The table below lists the volume per atom, c-axis lattice thermal conductivity at 300 K and Poisson's ratio of 8 crystals that contain phosphorus, all calculated with PET-OMat-S in UPET.

```
crystal    structure  volume per atom (Å³)  c-axis lattice thermal conductivity at 300 K (W/(m K))  Poisson's ratio
BP          wurtzite                  11.8                                                   317.7             0.12
NaLi2LaP2      P-3m1                  19.2                                                     1.2             0.18
CaMg2P2        P-3m1                  21.8                                                     6.1             0.21
Al2InAsP2       P3m1                  23.5                                                    19.3             0.27
Ga2InAsP2       P3m1                  23.7                                                    24.7             0.25
Al4SbAs2P        R3m                  24.4                                                    15.1             0.26
CsCd4P3       P4/mmm                  27.1                                                     0.3             0.27
In3AsP2        I-4m2                  27.5                                                    26.7             0.27
```

In general, a higher Poisson's ratio goes along with a larger volume per atom in this set. The tendency does not hold for every pair. Al2InAsP2 has the higher Poisson's ratio (0.27 against 0.26 for Al4SbAs2P), yet its volume per atom of 23.5 Å³ is smaller than that of Al4SbAs2P, at 24.4 Å³. Taken separately, the 4 crystals that contain arsenic average 0.26 in Poisson's ratio, and the rest average 0.20.